# Calculated values: lattice parameter a, density and formation energy of crystals of space group P4/mmm that contain nitrogen

The table below lists lattice parameter a, density and formation energy for 13 crystals of space group P4/mmm that contain nitrogen, calculated with WC in GPAW. Mean atomic mass comes from the formula alone, not from the calculations.

```
crystal    a (Å)  density (g/cm³)  mean atomic mass (u)  formation energy (eV/atom)
Ca2MgPN     4.73             2.70                 29.89                       -1.01
ScGaN2      3.09             5.65                 35.67                       -1.03
Ca2MgAsN    4.77             3.39                 38.68                       -1.04
SrCa2PN     4.70             3.20                 42.55                       -1.00
Ca2MgSbN    4.86             3.93                 48.05                       -1.01
SrCa2AsN    4.74             3.77                 51.34                       -1.06
ZrInN2      3.25             7.81                 58.51                       -0.70
HfSiN2      3.13             8.86                 58.65                       -0.67
SrCa2SbN    4.85             4.20                 60.71                       -1.09
CsZn4AsN2   3.76             6.05                 62.17                        0.05
HfTiN2      3.10            10.00                 63.59                       -1.85
ZrHfN2      3.20            10.64                 74.43                       -1.91
CsCd4AsN2   4.15             6.53                 85.69                        0.32
```

Lattice parameter a ranges from 3.09 Å for ScGaN2 to 4.86 Å for Ca2MgSbN. As density goes up, lattice parameter a mostly goes down: entries with a higher density usually show a smaller lattice parameter a. Compare Ca2MgSbN with Ca2MgPN: density 3.93 g/cm³ against 2.70 g/cm³, so Ca2MgSbN has the higher density. Its lattice parameter a, 4.86 Å, is still larger than the 4.73 Å of Ca2MgPN.

Whether every crystal listed can be made is not something these calculations tell you. Some are known only as calculated structures.